The table below lists the formation energy and band gap of 7 crystals of three elements, as calculated with AM05 in SIESTA. The mean atomic mass was determined from the chemical formula and not from the calculations.

```
crystal           formation energy (eV/atom)  mean atomic mass (u)  band gap (eV)
Ga3SbP2 (P3m1)                         -0.24                 65.48           0.00
MgZn3O4 (Pm)                           -1.72                 35.56           1.41
AlGa3O6 (R3)                           -2.15                 33.21           3.10
Sc3Au2Pt (P-3m1)                       -0.95                120.65           0.00
SrGa2Te4 (Cccm)                        -0.76                105.35           0.41
Ni4Te3Se (P-3m1)                       -0.08                 87.07           0.00
Zn3Sn2O5 (Imm2)                        -1.31                 51.36           1.65
```

- A smaller band gap was usually found in the crystals whose formation energy was higher.
- Compared with Sc3Au2Pt, SrGa2Te4 had a higher formation energy, -0.76 eV/atom against -0.95 eV/atom, and yet a larger band gap, 0.41 eV against 0.00 eV, contrary to the tendency.
- A mean band gap of 2.05 eV was found for the 3 crystals that contain oxygen, against 0.10 eV for the rest.

With AM05, band gaps generally come out smaller than those found by measurement.